Listed are 7 crystals of space group I4/mmm with their Fermi velocity, formation energy, density of states near the Fermi level and mean nearest-neighbour distance, as calculated with rev-vdW-DF2 in VASP 6.6.1.

<table>
<tr><th>crystal</th><th>mean Fermi velocity (×10⁵ m/s)</th><th>formation energy (eV/atom)</th><th>DOS within 0.2 eV of the Fermi level (states/eV per atom)</th><th>mean nearest-neighbour distance (Å)</th></tr>
<tr><td>WGe2</td><td>4.6</td><td>0.0713</td><td>0.297</td><td>2.6903</td></tr>
<tr><td>CaSi2</td><td>6.5</td><td>0.0055</td><td>0.411</td><td>2.4537</td></tr>
<tr><td>Cu2AgAu</td><td>11.1</td><td>-0.0016</td><td>0.292</td><td>2.6947</td></tr>
<tr><td>Al3W</td><td>3.9</td><td>-0.1017</td><td>0.673</td><td>2.7060</td></tr>
<tr><td>Cd2Pd</td><td>9.7</td><td>-0.2621</td><td>0.361</td><td>2.8122</td></tr>
<tr><td>CaGe2</td><td>5.7</td><td>-0.2804</td><td>0.506</td><td>2.5802</td></tr>
<tr><td>HfSi2</td><td>5.4</td><td>-0.3242</td><td>0.692</td><td>2.6827</td></tr>
</table>

Where the density of states near the Fermi level is higher, the formation energy is mostly lower. The trend does not hold for WGe2 and Cu2AgAu. With 0.297 states/eV per atom against 0.292 states/eV per atom, the density of states near the Fermi level of WGe2 is higher, while its formation energy, 0.0713 eV/atom against -0.0016 eV/atom, is higher. WGe2 has the highest formation energy in the table, 0.0713 eV/atom. The lowest formation energy, -0.3242 eV/atom, belongs to HfSi2.